# Titanium vacancies in crystals that contain oxygen compared by defect formation energy and maximum atomic spin moment

Computed with PBE (GPAW): defect formation energy and maximum atomic spin moment for 7 titanium vacancies in crystals that contain oxygen.

| crystal | crystal structure | defect | defect formation energy (eV) | max. spin moment of an atom (μB) |
|---|---|---|---|---|
| TiNbO4 | I-4m2 | Ti vacancy, cell of 29 atoms | 1.97 | 0.00 |
| BaTiO3 | P4mm | Ti vacancy, cell of 29 atoms | 13.98 | 0.30 |
| BaSrTi2O6 | Imm2 | Ti vacancy, cell of 29 atoms | 14.28 | 0.28 |
| KLaTi2O6 | Amm2 | Ti vacancy (site 1 of 2), cell of 29 atoms | 14.28 | 0.45 |
| Sr2TiO4 | Fmmm | Ti vacancy, −2% biaxial strain in the (110) plane, cell of 34 atoms | 14.46 | 0.38 |
| TiO2 | Pnma | Ti vacancy, cell of 23 atoms | 14.48 | 0.47 |
| Sr3Ti2O7 | I4/mmm | Ti vacancy, cell of 23 atoms | 14.61 | 0.45 |

A higher defect formation energy usually goes with a larger maximum atomic spin moment. An exception: the Ti vacancy in Sr2TiO4 has a higher defect formation energy than the Ti vacancy in KLaTi2O6 (14.46 eV, 14.28 eV), and still its maximum atomic spin moment is smaller (0.38 μB, 0.45 μB). The defect formation energy of the Ti vacancy in BaSrTi2O6 and the Ti vacancy in TiO2 is nearly the same, 14.28 eV vs 14.48 eV, while the maximum atomic spin moment is 0.28 μB vs 0.47 μB.

Defect energies here are for neutral defects, with atoms exchanged with the pure elements.